The table listed the density of states near the Fermi level, Fermi velocity, degree of spin polarisation near the Fermi level and maximum atomic spin moment of 17 crystals that contain cobalt, calculated with SCAN in VASP 6.6.1. The crystal structures had been relaxed beforehand with PBEsol.

```json
[
  {"crystal": "MnCo2Si", "structure": "Heusler", "DOS within 0.2 eV of the Fermi level (states/eV per atom)": 0.276, "mean Fermi velocity (×10⁵ m/s)": 5.70, "degree of spin polarisation (%)": 100, "max. spin moment of an atom (μB)": 3.11},
  {"crystal": "Fe2CoNi", "structure": "P-6m2", "DOS within 0.2 eV of the Fermi level (states/eV per atom)": 0.984, "mean Fermi velocity (×10⁵ m/s)": 2.64, "degree of spin polarisation (%)": 73, "max. spin moment of an atom (μB)": 2.67},
  {"crystal": "MgCo", "structure": "WC type", "DOS within 0.2 eV of the Fermi level (states/eV per atom)": 0.843, "mean Fermi velocity (×10⁵ m/s)": 3.49, "degree of spin polarisation (%)": 63, "max. spin moment of an atom (μB)": 1.81},
  {"crystal": "ZnCoTeO", "structure": "P3m1", "DOS within 0.2 eV of the Fermi level (states/eV per atom)": 0.389, "mean Fermi velocity (×10⁵ m/s)": 4.33, "degree of spin polarisation (%)": 63, "max. spin moment of an atom (μB)": 2.36},
  {"crystal": "CoNiPt2", "structure": "I-4m2", "DOS within 0.2 eV of the Fermi level (states/eV per atom)": 0.850, "mean Fermi velocity (×10⁵ m/s)": 3.05, "degree of spin polarisation (%)": 52, "max. spin moment of an atom (μB)": 2.08},
  {"crystal": "Co2CuAg", "structure": "P2/m", "DOS within 0.2 eV of the Fermi level (states/eV per atom)": 0.483, "mean Fermi velocity (×10⁵ m/s)": 5.00, "degree of spin polarisation (%)": 50, "max. spin moment of an atom (μB)": 1.93},
  {"crystal": "CoRh", "structure": "WC type", "DOS within 0.2 eV of the Fermi level (states/eV per atom)": 0.771, "mean Fermi velocity (×10⁵ m/s)": 4.61, "degree of spin polarisation (%)": 48, "max. spin moment of an atom (μB)": 2.11},
  {"crystal": "CoAg", "structure": "WC type", "DOS within 0.2 eV of the Fermi level (states/eV per atom)": 0.461, "mean Fermi velocity (×10⁵ m/s)": 5.93, "degree of spin polarisation (%)": 46, "max. spin moment of an atom (μB)": 1.94},
  {"crystal": "Co2AuSn", "structure": "P4/mmm", "DOS within 0.2 eV of the Fermi level (states/eV per atom)": 0.648, "mean Fermi velocity (×10⁵ m/s)": 4.03, "degree of spin polarisation (%)": 46, "max. spin moment of an atom (μB)": 1.51},
  {"crystal": "CoCu", "structure": "WC type", "DOS within 0.2 eV of the Fermi level (states/eV per atom)": 0.494, "mean Fermi velocity (×10⁵ m/s)": 5.53, "degree of spin polarisation (%)": 41, "max. spin moment of an atom (μB)": 1.83},
  {"crystal": "MnCoAgGe", "structure": "F-43m", "DOS within 0.2 eV of the Fermi level (states/eV per atom)": 0.397, "mean Fermi velocity (×10⁵ m/s)": 5.38, "degree of spin polarisation (%)": 34, "max. spin moment of an atom (μB)": 3.87},
  {"crystal": "Co3Ir", "structure": "Cu3Au type", "DOS within 0.2 eV of the Fermi level (states/eV per atom)": 0.784, "mean Fermi velocity (×10⁵ m/s)": 4.30, "degree of spin polarisation (%)": 30, "max. spin moment of an atom (μB)": 1.96},
  {"crystal": "CoAg3", "structure": "Pmm2", "DOS within 0.2 eV of the Fermi level (states/eV per atom)": 0.329, "mean Fermi velocity (×10⁵ m/s)": 6.84, "degree of spin polarisation (%)": 28, "max. spin moment of an atom (μB)": 2.08},
  {"crystal": "FeCoNiPt", "structure": "Pmmm", "DOS within 0.2 eV of the Fermi level (states/eV per atom)": 0.436, "mean Fermi velocity (×10⁵ m/s)": 5.01, "degree of spin polarisation (%)": 27, "max. spin moment of an atom (μB)": 3.16},
  {"crystal": "Co2SiGe", "structure": "P4/mmm", "DOS within 0.2 eV of the Fermi level (states/eV per atom)": 0.349, "mean Fermi velocity (×10⁵ m/s)": 5.07, "degree of spin polarisation (%)": 18, "max. spin moment of an atom (μB)": 0.80},
  {"crystal": "Fe2CoRu", "structure": "P4/mmm", "DOS within 0.2 eV of the Fermi level (states/eV per atom)": 0.652, "mean Fermi velocity (×10⁵ m/s)": 3.19, "degree of spin polarisation (%)": 18, "max. spin moment of an atom (μB)": 3.08},
  {"crystal": "CoRu3", "structure": "Imm2", "DOS within 0.2 eV of the Fermi level (states/eV per atom)": 0.894, "mean Fermi velocity (×10⁵ m/s)": 4.34, "degree of spin polarisation (%)": 2, "max. spin moment of an atom (μB)": 1.38}
]
```

MnCo2Si showed the highest degree of spin polarisation near the Fermi level in the table (100 %), while the lowest degree of spin polarisation near the Fermi level, 2 %, was found for CoRu3. Sorting the crystals by degree of spin polarisation near the Fermi level left their values of Fermi velocity without any clear pattern.